The table lists the density and mean nearest-neighbour distance of 14 crystals of space group I4mm, calculated with PET-OMAD-S in UPET. The mean atomic mass is not a calculated result. It follows from the formula.

| crystal | density (g/cm³) | mean nearest-neighbour distance (Å) | mean atomic mass (u) |
|---|---|---|---|
| Cs2PbI5Br | 5.16 | 3.17 | 132 |
| Cs2GeI5Br | 4.97 | 2.97 | 117 |
| Cu2AgAuSn2 | 10.48 | 2.68 | 112 |
| BaBiBrO2 | 6.91 | 2.54 | 92 |
| WSiSe5 | 3.62 | 2.41 | 87 |
| TiPbTeO2 | 8.04 | 2.31 | 83 |
| ZrHf2CN2 | 11.45 | 2.26 | 81 |
| Zr4Ag4Si3Ge5 | 7.52 | 2.70 | 78 |
| ZrSnPb2O6 | 8.53 | 2.14 | 72 |
| AlCoAg | 8.03 | 2.49 | 65 |
| WSiS5 | 3.07 | 2.18 | 53 |
| W3MoO12 | 6.26 | 1.82 | 52 |
| TaNbO5 | 4.46 | 1.91 | 51 |
| ReMo2TeO12 | 4.98 | 1.82 | 44 |

The mean atomic mass mostly follows the mean nearest-neighbour distance. A crystal whose mean nearest-neighbour distance is larger usually also has a higher mean atomic mass. Compare Zr4Ag4Si3Ge5 and WSiSe5: the mean nearest-neighbour distance of Zr4Ag4Si3Ge5 is larger (2.70 Å against 2.41 Å), while its mean atomic mass of 78 u is lower than the 87 u of WSiSe5.